This table holds transverse speed of sound, bulk modulus and Poisson's ratio of 15 crystals of space group P31m. Each value is a PET-OMat-S result from UPET 0.3.1.

| crystal | transverse speed of sound (km/s) | bulk modulus (GPa) | Poisson's ratio |
|---|---|---|---|
| Al3GaB2P6 | 4.682 | 96.4 | 0.2352 |
| Sc2Al3InN6 | 4.157 | 152.3 | 0.3033 |
| ScAl3In2N6 | 3.973 | 149.8 | 0.2886 |
| Zn3SiGe2C3S3 | 3.960 | 109.9 | 0.2313 |
| Al2In3BN6 | 3.776 | 159.6 | 0.2873 |
| Sc3Al3In5BN12 | 3.465 | 146.0 | 0.3171 |
| Al2In3BSb3P3 | 2.647 | 58.2 | 0.2661 |
| Zn6Se5S | 2.362 | 57.1 | 0.2928 |
| Ta2NbCr3N6 | 2.254 | 195.2 | 0.4026 |
| Mg6Te5Se | 1.892 | 36.7 | 0.3427 |
| Mg5CdTe5Se | 1.811 | 36.4 | 0.3415 |
| Cd6TeSe2S3 | 1.732 | 46.0 | 0.3516 |
| Mg3ZnCd2Te6 | 1.729 | 35.4 | 0.3292 |
| CdHg5S6 | 1.548 | 50.5 | 0.3555 |
| ZnHg8Te6S3 | 1.400 | 38.2 | 0.3366 |

Crystals with a higher bulk modulus mostly have a higher transverse speed of sound as well. Against the trend, Ta2NbCr3N6 has a higher bulk modulus than Al3GaB2P6, 195.2 GPa against 96.4 GPa, and a transverse speed of sound that is lower, 2.254 km/s against 4.682 km/s. Mean bulk modulus: 160.6 GPa for the 5 crystals that contain nitrogen, 56.5 GPa for the others.